The table below lists 9 crystals that contain silicon with their birefringence and lattice thermal conductivity at 300 K, all of them calculated with PBEsol in VASP.

```
crystal,structure,"birefringence, extraordinary less ordinary index",lattice thermal conductivity at 300 K (W/(m K))
MgSiN2,R-3m,-0.076,40.59
Si7PbC8,F-43m,0.000,117.65
LiSiBO4,I-4,0.012,25.09
ZrHfSi2O8,I-4m2,0.057,16.54
TiPtSi,half-Heusler,0.000,31.08
SiSe2,I-42d,0.021,4.79
Mg2SiO4,spinel,0.000,31.19
HfPdSi,half-Heusler,0.000,41.40
ZnSiN2,R-3m,0.160,12.62
```

If you run down the column, ZnSiN2 has the highest birefringence at 0.160, and MgSiN2 has the lowest at -0.076. On the whole, the higher the birefringence, the lower the lattice thermal conductivity at 300 K, as a rule rather than without fail. Compare Si7PbC8 with MgSiN2. The birefringence is higher for Si7PbC8 (0.000 against -0.076), but the lattice thermal conductivity at 300 K of Si7PbC8 is higher (117.65 W/(m K) against 40.59 W/(m K)).